Table of volume per atom and density, calculated with PBEsol in ABINIT 10.8.3, covering 8 crystals that contain hafnium. Mean atomic mass comes straight from the formula, not from the calculations.

| crystal | structure | volume per atom (Å³) | density (g/cm³) | mean atomic mass (u) |
|---|---|---|---|---|
| HfC | NiAs type | 12.2 | 13.0 | 95 |
| HfC | rock salt | 12.2 | 12.9 | 95 |
| HfBe2 | P6/mmm | 12.8 | 8.5 | 66 |
| HfPbO3 | cubic perovskite | 13.9 | 10.4 | 87 |
| HfN | zinc blende | 14.4 | 11.1 | 96 |
| HfS3 | P2_1/m | 20.2 | 5.7 | 69 |
| HfS2 | CdI2 type | 22.2 | 6.0 | 81 |
| HfTe2 | CdI2 type | 29.0 | 8.3 | 145 |

In crystals whose density is higher, the volume per atom is mostly smaller. Compare HfN with HfBe2: HfN has the higher density (11.1 g/cm³ against 8.5 g/cm³) but the larger volume per atom (14.4 Å³ against 12.8 Å³). Although HfN has the larger volume per atom, it is denser than HfBe2 because its mean atomic mass is higher, 96 u compared with 66 u.